Maximum atomic spin moment and change in volume per atom of point defects in crystals that contain nitrogen

Each row of the table is one of 12 point defects in crystals that contain nitrogen, and the columns give its maximum atomic spin moment and change in volume per atom. The numbers were calculated in GPAW 26.7.0 with PBEsol.

```
crystal    crystal structure                                         defect  max. spin moment of an atom (μB)  change in volume (%)
ZnH8Br2N4               C2/m                     Si-doped, cell of 30 atoms                               0.2                 12.35
Zr3Si3N8                  R3                     Ge-doped, cell of 28 atoms                               0.1                  5.04
Ge3Sn3N8                R-3m                     In-doped, cell of 28 atoms                               0.0                  3.10
AlN              zinc blende                     Cd-doped, cell of 32 atoms                               0.1                  2.59
Si2GeN4                   Pm                      S-doped, cell of 28 atoms                               0.1                  2.38
Na3NO3                  I4cm                                        8.33% F                               0.3                  2.25
Si5GeN8                   Pm                                        6.25% C                               0.2                  1.29
Si3N4                  Fd-3m                                       16.7% Fe                               1.7                  1.27
Ge3N4                 P6_3/m                                        6.25% C                               0.2                  1.06
Fe3PdN                 Pm-3m                                          25% O                               2.6                  0.73
TiCrCN                   R3m  25% W, +2% biaxial strain in the (0001) plane                               1.8                  0.63
CuCSN                    R3m                                         25% Co                               1.5                 -3.24
```

Of the crystals listed, Fe3PdN with 25% O has the largest maximum atomic spin moment (2.6 μB) and In-doped Ge3Sn3N8 the smallest (0.0 μB). As a rule, the change in volume per atom is smaller where the maximum atomic spin moment is larger. This is a tendency, not a strict law. Si-doped ZnH8Br2N4 and Cd-doped AlN are an example where the tendency fails: the maximum atomic spin moment of Si-doped ZnH8Br2N4 is larger (0.2 μB against 0.1 μB), and still its change in volume per atom, 12.35 %, is larger than the 2.59 % found for Cd-doped AlN. If you separate the 4 crystals that contain germanium from the others, their mean maximum atomic spin moment is 0.1 μB, against 1.0 μB for the remainder.